This table holds calculated values of Young's modulus and transverse speed of sound for 7 crystals of space group Cmc2_1 that contain nitrogen. The calculations used PET-MAD-S 1.6 and were run in UPET.

```
crystal    Young's modulus (GPa)  transverse speed of sound (km/s)
InB2N3                    461.27                              5.51
ZrW2N3                    423.97                              3.62
ZrWMoN3                   378.74                              3.76
In2BN3                    252.96                              3.76
Mg2AsN3                   194.96                              4.50
Ga3As2N                   138.27                              3.12
BaSrSi2N4                  85.93                              2.56
```

Of all entries, InB2N3 has the highest transverse speed of sound, 5.51 km/s, and BaSrSi2N4 the lowest, 2.56 km/s. In most pairs of crystals, the one with the higher transverse speed of sound also has the higher Young's modulus. Compare Mg2AsN3 and ZrW2N3: the transverse speed of sound is 4.50 km/s for Mg2AsN3 and 3.62 km/s for ZrW2N3, while the Young's modulus is 194.96 GPa and 423.97 GPa. Against the tendency, the Young's modulus of Mg2AsN3 is lower.